We calculated the maximum zone-centre phonon frequency without LO shift, lattice parameter c, mean nearest-neighbour distance and elastic constant C12 of 9 crystals with the hcp structure. The method was PET-OMAD-S, and the program was UPET. The results fill the table below.

```
crystal  max. phonon at Γ, no LO shift (cm⁻¹)   c (Å)  mean nearest-neighbour distance (Å)  C12 (GPa)
Sr                                         97  6.8535                               4.1905         11
Sc                                        190  5.0767                               3.1665         31
Mg                                        251  5.1524                               3.1600         25
Zr                                        161  5.1105                               3.1484         66
Ta                                        224  4.9085                               2.9218        680
Ag                                        171  4.7196                               2.8536         89
Pd                                        225  4.5589                               2.7194        203
Os                                        225  4.3062                               2.6676        233
Rh                                        244  4.3375                               2.6636        165
```

Crystals with a larger lattice parameter c mostly have a lower elastic constant C12. The rule is not strict, though. The tendency does not hold for Ta and Rh. With 4.9085 Å against 4.3375 Å, Ta has the larger lattice parameter c, but with 680 GPa against 165 GPa, its elastic constant C12 is higher. The elastic constant C12 ranges from 11 GPa for Sr up to 680 GPa for Ta.